Films that contain silicon: computed net spin moment per atom, surface energy and mean nearest-neighbour distance

Below are 6 films that contain silicon with their net spin moment per atom, surface energy and mean nearest-neighbour distance. The values were calculated with PBEsol, using the unnamed plane-wave code.

```
crystal        crystal structure    film  net moment per atom (μB)  surface energy (J/m²)  mean nearest-neighbour distance (Å)
LaMnSi2(001)                Cmcm   4.0 Å                      0.85                   1.61                                2.543
DyMn2Si2(100)             I4/mmm   3.9 Å                      2.06                   2.21                                2.448
NbMnSi2(001)                P2_1  14.3 Å                      0.05                   2.00                                2.348
MnCo2Si(110)             Heusler   3.9 Å                      1.12                   2.49                                2.342
MnSi(001)                  P2_13   8.9 Å                      0.76                   2.48                                2.309
Co2Si(100)                  Pnma   7.2 Å                      0.47                   2.75                                2.274
```

The surface energy is highest for Co2Si(100) (2.75 J/m²) and lowest for LaMnSi2(001) (1.61 J/m²). In most cases, the crystal with the larger mean nearest-neighbour distance has the lower surface energy. An exception is DyMn2Si2(100): its mean nearest-neighbour distance is larger than that of NbMnSi2(001) (2.448 Å against 2.348 Å), yet its surface energy is higher (2.21 J/m² against 2.00 J/m²). NbMnSi2(001) and MnCo2Si(110) show that a similar mean nearest-neighbour distance need not mean a similar surface energy: 2.348 Å and 2.342 Å, but 2.00 J/m² and 2.49 J/m².